**Computed mean nearest-neighbour distance and formation energy for crystals of space group R-3m that contain nitrogen**

For each of 8 crystals of space group R-3m that contain nitrogen, the table shows the mean nearest-neighbour distance and formation energy. These are calculated values (LDA, VASP 6.6.1).

| crystal | mean nearest-neighbour distance (Å) | formation energy (eV/atom) |
|---|---|---|
| Sc3In2N5 | 2.24 | -1.37 |
| Zr6TiN7 | 2.23 | -2.17 |
| Nb5CN4 | 2.18 | -1.27 |
| Sc4AlN5 | 2.17 | -2.14 |
| W3N2 | 2.15 | -0.24 |
| TaWN | 2.15 | -0.68 |
| NbAuN2 | 2.03 | -0.62 |
| ZrGe5N8 | 1.93 | -0.46 |

The range of formation energy runs from -2.17 eV/atom for Zr6TiN7 up to -0.24 eV/atom for W3N2. The formation energy mostly goes down as the mean nearest-neighbour distance goes up. The tendency does not hold for W3N2 and NbAuN2. With 2.15 Å, W3N2 has a larger mean nearest-neighbour distance than NbAuN2 (2.03 Å), while its formation energy, -0.24 eV/atom, is higher than that of NbAuN2 (-0.62 eV/atom). Compare Sc3In2N5 and Zr6TiN7. Their mean nearest-neighbour distance is nearly equal, 2.24 Å and 2.23 Å, while their formation energy clearly differs, -1.37 eV/atom and -2.17 eV/atom.